Computed values of work function and surface energy for films that contain titanium

This table records the work function and surface energy calculated for 16 films that contain titanium. Quantum ESPRESSO was used with PBE throughout.

\begin{tabular}{lrrrr}
\hline
crystal & crystal structure & film & work function (eV) & surface energy (J/m²) \\
\hline
ZrTiGe2(11-20) & R-3m & 5.7 Å & 4.3 & 1.748 \\
Hf2TiCN2(010) & Imm2 & 11.3 Å & 2.7 & 1.501 \\
TiAlNiRu(110) & P4mm & 4.3 Å & 4.5 & 1.870 \\
TiVSi3Ge(100) & C2 & 6.2 Å & 4.3 & 1.759 \\
TiCrO4(010) & Cmmm & 13.0 Å & 6.0 & 0.370 \\
Hf3TiNb2N6(100) & C2/m & 13.4 Å & 2.6 & 1.292 \\
Ti2Zn(110) & I4/mmm & 8.5 Å & 4.2 & 1.888 \\
TiPtSiGe(100) & Pmn2\_1 & 7.2 Å & 4.4 & 1.495 \\
TiPdGe(10-10) & P-62m & 9.6 Å & 4.4 & 1.706 \\
HfTiSi2(010) & Pmc2\_1 & 5.1 Å & 4.1 & 2.315 \\
ZrTiSi2(100) & Pmn2\_1 & 7.5 Å & 3.7 & 1.828 \\
TiNbO4(100) & I-4m2 & 7.9 Å & 3.8 & 0.552 \\
TiS(10-10) & NiAs type & 11.3 Å & 4.0 & 1.038 \\
ZrTi3N4(11-20) & R-3m & 4.6 Å & 3.1 & 2.674 \\
ZrTi2N3(110) & I4/mmm & 6.6 Å & 2.6 & 1.185 \\
Ti4CN(100) & Cmmm & 14.1 Å & 3.6 & 2.584 \\
\hline
\end{tabular}

In this set of crystals, the work function gave no clear indication of the surface energy. Of the crystals in the table, 5 contain nitrogen. Their work function averaged 2.9 eV, whereas the others averaged 4.3 eV.